**Computed values for point defects in crystals that contain germanium: maximum gap near the Fermi level and maximum shift of a host atom**

The table lists the maximum gap near the Fermi level and maximum shift of a host atom of 7 point defects in crystals that contain germanium. The values were calculated with GFN1-xTB in tblite.

```
crystal,crystal structure,defect,max. gap near the Fermi level (eV),max. shift of a host atom (Å)
Si5Ge6Sn,Cm,"Si vacancy (site 2 of 5), cell of 35 atoms",0.29,0.14
Si4Ge,R-3m,"Si-on-Ge antisite, cell of 30 atoms",0.53,0.05
Si2Ge,C2/m,"H interstitial, cell of 37 atoms",0.25,0.42
HfSi4GeN8,I-4,"Si interstitial, cell of 29 atoms",1.15,0.98
SiGe5,Imm2,"H interstitial, cell of 31 atoms",0.28,0.47
SiGe,Cm,"Si-on-Ge antisite (site 3 of 5), cell of 30 atoms",0.39,0.04
SiGe2,Pm,"O interstitial, cell of 25 atoms",0.34,0.45
```

Knowing the maximum shift of a host atom of a crystal in this table says little about its maximum gap near the Fermi level. Of the crystals in the table, the Si interstitial in HfSi4GeN8 has the largest maximum shift of a host atom, at 0.98 Å. The Si-on-Ge antisite in SiGe has the smallest, at 0.04 Å.